**Table of lattice parameter a and density for crystals with the cubic perovskite structure that contain oxygen**

PBEsol+D3(BJ) calculations in GPAW 26.7.0 supplied the lattice parameter a and density of the 7 crystals with the cubic perovskite structure that contain oxygen in the following table.

| crystal | a (Å) | density (g/cm³) |
|---|---|---|
| KAlO3 | 3.79 | 3.49 |
| SrFeO3 | 3.77 | 5.92 |
| SrNbO3 | 3.99 | 5.99 |
| PbZrO3 | 4.11 | 8.29 |
| BaPbO3 | 4.25 | 8.52 |
| BaTaO3 | 4.06 | 9.12 |
| HfPbO3 | 4.10 | 10.44 |

- The density ranges from 3.49 g/cm³ for KAlO3 to 10.44 g/cm³ for HfPbO3.
- On the whole, the density is higher where the lattice parameter a is larger.
- The tendency fails for PbZrO3 relative to BaTaO3: the lattice parameter a is larger for PbZrO3 (4.11 Å, as against 4.06 Å), whereas the density is lower (8.29 g/cm³, as against 9.12 g/cm³).
- A further exception is BaPbO3: its lattice parameter a of 4.25 Å is larger than the 4.10 Å of HfPbO3, yet its density of 8.52 g/cm³ is lower than the 10.44 g/cm³ of HfPbO3.
- Averaged over the 3 crystals that contain lead, the density is 9.08 g/cm³, against 6.13 g/cm³ for the others.